Calculated volume per atom, elastic constant C33 and Poisson's ratio: crystals of two elements

Here 9 crystals of two elements are listed with volume per atom, elastic constant C33 and Poisson's ratio. These values were calculated in UPET 0.3.1 with PET-OMat-S+D3(BJ).

| crystal | volume per atom (Å³) | C33 (GPa) | Poisson's ratio |
|---|---|---|---|
| TaF5 (I4/m) | 14.669 | 255.4 | 0.1976 |
| AsF5 (I4/m) | 13.666 | 192.5 | 0.2220 |
| Mg3P2 (P-3m1) | 18.726 | 106.2 | 0.2888 |
| CdAs2 (I4_122) | 24.979 | 86.6 | 0.3129 |
| SiSe2 (CdI2 type) | 21.447 | 62.4 | 0.2749 |
| InS (P-6m2) | 26.160 | 40.1 | 0.2486 |
| MgBr2 (CdI2 type) | 26.282 | 33.9 | 0.2909 |
| La2Se3 (R-3m) | 31.782 | 32.6 | 0.3167 |
| SnS2 (CdI2 type) | 22.607 | 31.0 | 0.2485 |

The elastic constant C33 ranges from 31.0 GPa for SnS2 to 255.4 GPa for TaF5. In most pairs of crystals, the one with the larger volume per atom has the lower elastic constant C33. The tendency fails for InS and SnS2. The volume per atom is 26.160 Å³ for InS and 22.607 Å³ for SnS2. The elastic constant C33 is 40.1 GPa for InS and 31.0 GPa for SnS2, so that of InS is higher.